This table holds the calculated lattice parameter a and band gap of 10 crystals of space group Pa-3. The calculations were done in VASP 6.6.1 at the r2SCAN+rVV10 level. The mean atomic mass in the table is not a calculated result. It follows directly from the formula.

```
crystal	mean atomic mass (u)	a (Å)	band gap (eV)
WS2	82.7	5.886	0.00
TiSe2	68.6	6.293	0.00
SnO2	50.2	5.099	1.61
VTe2	102.0	6.759	0.44
HfS2	80.9	6.249	0.75
Se2C	56.7	7.071	2.60
Te2C	89.1	7.524	1.39
N	14.0	5.396	7.70
P	31.0	6.524	1.70
CS2	25.4	6.765	3.38
```

Crystals with a higher mean atomic mass mostly have a smaller band gap. An exception: Te2C has a mean atomic mass of 89.1 u and TiSe2 one of 68.6 u, so the mean atomic mass of Te2C is higher. Even so, the band gap of Te2C (1.39 eV) is larger than that of TiSe2 (0.00 eV).